**Crystals that contain magnesium: band gaps**

The workflow computed band gaps for 18 crystals that contain magnesium. It used HSEsol as the method and VASP 6.6.1 as the program. The results are collected in the following table. The calculations start from structures that had already been relaxed with PBEsol. The chemical formula alone gives the mean atomic mass. It is listed for reference, not as a calculated result. Some of the crystals listed exist only on paper. These calculations cannot show whether all of them can be made.

| crystal | band gap (eV) | mean atomic mass (u) |
|---|---|---|
| Mg2TiSiO6 (R3) | 5.20 | 22 |
| MgSc2ZnAl2O8 (Imm2) | 5.49 | 26 |
| MgGeO3 (R-3) | 5.76 | 29 |
| MgFePbH6 (F-43m) | 2.41 | 33 |
| Mg4Sb2O (I4/mmm) | 0.68 | 51 |
| MgCrO4 (Cmcm) | 3.66 | 23 |
| BaLi2MgAs2O8 (P-3) | 5.68 | 32 |
| MgScInC2 (P-4m2) | 1.71 | 42 |
| Mg6AsP3 (R-3m) | 1.13 | 31 |
| MgCO3 (R-3c) | 7.02 | 17 |
| MgSb2O6 (P4_2/mnm) | 2.89 | 40 |
| MgZnSeS (P3m1) | 3.02 | 50 |
| MgZn3O4 (Pm) | 2.92 | 36 |
| BaLi2MgAsPO8 (P3) | 6.21 | 29 |
| MgSiO3 (R-3) | 7.92 | 20 |
| MgHgSe2 (P3m1) | 1.05 | 96 |
| MgHgTeSe (R3m) | 0.63 | 108 |
| MgCd4Te3Se2 (I-4m2) | 1.54 | 101 |

The band gap and the mean atomic mass mostly move in opposite directions. Where the band gap is larger, the mean atomic mass is usually lower. Compare MgZnSeS with Mg6AsP3. The band gap is 3.02 eV for MgZnSeS and 1.13 eV for Mg6AsP3, so it is larger for MgZnSeS. The mean atomic mass is 50 u for MgZnSeS and 31 u for Mg6AsP3, which is higher for MgZnSeS. For MgSiO3, the band gap is 7.92 eV. No other crystal in the table reaches this value. At the other end, MgHgTeSe has the smallest band gap, 0.63 eV. The mean band gap is 4.86 eV for the 11 crystals that contain oxygen and 1.64 eV for all others.